## Crystals that contain aluminium: minimum optical phonon frequency, formation energy and elastic constant C13

I ran PBEsol calculations in VASP for 10 crystals that contain aluminium. The table gives their minimum optical phonon frequency, formation energy and elastic constant C13.

| crystal | min. optical phonon at Γ (cm⁻¹) | formation energy (eV/atom) | C13 (GPa) |
|---|---|---|---|
| AlIn4As2P3 (R3m) | 33.2 | -0.24 | 37 |
| Al2Ga2Sb3As (R3m) | 38.4 | -0.14 | 29 |
| AlB4Sb4N (R3m) | 42.7 | 0.18 | 40 |
| Al4CuW (I4/mmm) | 50.1 | -0.11 | 63 |
| AlBBiAs (R3m) | 64.3 | 0.20 | 31 |
| Al4CoPtRu2 (P4/mmm) | 85.0 | -0.76 | 141 |
| Al2Re (CdI2 type) | 109.3 | -0.12 | 84 |
| Al3Cu (R-3m) | 118.5 | -0.05 | 85 |
| Al2CoRu (P4/mmm) | 183.1 | -0.62 | 143 |
| Ti2AlW (P4/mmm) | 189.0 | -0.29 | 107 |

Crystals with a higher elastic constant C13 mostly have a higher minimum optical phonon frequency as well. It is a tendency, not a strict rule. Against this, AlB4Sb4N has a higher elastic constant C13 than AlBBiAs (40 GPa against 31 GPa). Its minimum optical phonon frequency, 42.7 cm⁻¹, is lower than that of AlBBiAs, 64.3 cm⁻¹.

One limit applies to the whole list. The calculations do not show whether the crystals can be made, and some are only on paper.